We calculated the lattice parameter a and density of states near the Fermi level of 8 crystals of space group P-3m1 with rVV10, using Quantum ESPRESSO. The results are summarized in the table.

```
crystal   a (Å)  DOS within 0.2 eV of the Fermi level (states/eV per atom)
B2AsN      2.73                                                       0.10
InAuB2C2   2.80                                                       0.36
B2SbN      2.83                                                       0.23
InHgB2C2   2.83                                                       0.34
Zr3CN2     3.30                                                       0.31
AlBAs2     3.49                                                       0.37
AlAs2P     3.99                                                       0.24
Al3Pt2     4.26                                                       0.18
```

Among these crystals, AlBAs2 has the highest density of states near the Fermi level (0.37 states/eV per atom) and B2AsN the lowest (0.10 states/eV per atom). In this table, the density of states near the Fermi level and the lattice parameter a show no clear relation to each other. On average, the density of states near the Fermi level is 0.34 states/eV per atom for the 3 crystals that contain carbon, and 0.22 states/eV per atom for the rest.